Exercise: density of states near the Fermi level, work function and surface energy for a set of films with (001) faces

Consider the following 11 films with (001) faces. Their density of states near the Fermi level, work function and surface energy were calculated using Quantum ESPRESSO 7.5 at the PBEsol level, and the results are given in the table.

<table>
<tr><th>crystal</th><th>crystal structure</th><th>film</th><th>DOS within 0.2 eV of the Fermi level (states/eV per atom)</th><th>work function (eV)</th><th>surface energy (J/m²)</th></tr>
<tr><td>Fe(001)</td><td>bcc</td><td>10.1 Å</td><td>1.127</td><td>4.03</td><td>2.96</td></tr>
<tr><td>NiSi(001)</td><td>P2_13</td><td>8.9 Å</td><td>0.329</td><td>4.79</td><td>1.08</td></tr>
<tr><td>Au(001)</td><td>fcc</td><td>22.4 Å</td><td>0.272</td><td>5.23</td><td>1.21</td></tr>
<tr><td>VNi2(001)</td><td>Immm</td><td>3.8 Å</td><td>1.998</td><td>5.07</td><td>3.14</td></tr>
<tr><td>Al2Cu3(001)</td><td>C2/m</td><td>8.5 Å</td><td>0.345</td><td>4.42</td><td>1.69</td></tr>
<tr><td>AuO2(001)</td><td>I4_1/amd</td><td>9.5 Å</td><td>0.974</td><td>6.48</td><td>1.54</td></tr>
<tr><td>AlMoB(001)</td><td>Cmcm</td><td>9.3 Å</td><td>0.435</td><td>4.42</td><td>3.07</td></tr>
<tr><td>Ni2Mo(001)</td><td>Immm</td><td>3.8 Å</td><td>2.126</td><td>5.22</td><td>3.04</td></tr>
<tr><td>Ta(001)</td><td>bcc</td><td>21.3 Å</td><td>1.117</td><td>3.91</td><td>2.75</td></tr>
<tr><td>Al(001)</td><td>fcc</td><td>14.1 Å</td><td>0.449</td><td>4.26</td><td>1.14</td></tr>
<tr><td>Al2Co(001)</td><td>I4/mmm</td><td>12.4 Å</td><td>0.795</td><td>3.17</td><td>1.82</td></tr>
</table>

Crystals with a higher surface energy tend, on the whole, to have a higher density of states near the Fermi level as well. This does not hold for every pair. Although the surface energy of AlMoB(001) (3.07 J/m²) is higher than that of AuO2(001) (1.54 J/m²), the density of states near the Fermi level of AlMoB(001) is lower: 0.435 states/eV per atom against 0.974 states/eV per atom. No crystal in the table exceeds the density of states near the Fermi level of Ni2Mo(001), which is 2.126 states/eV per atom, and none falls below that of Au(001), which is 0.272 states/eV per atom. The 3 crystals that contain nickel have a mean density of states near the Fermi level of 1.484 states/eV per atom, while the others average 0.689 states/eV per atom. Compare AlMoB(001) and Ni2Mo(001). Their surface energies are nearly equal (3.07 J/m² and 3.04 J/m²), whereas the density of states near the Fermi level is 0.435 states/eV per atom for the one and 2.126 states/eV per atom for the other.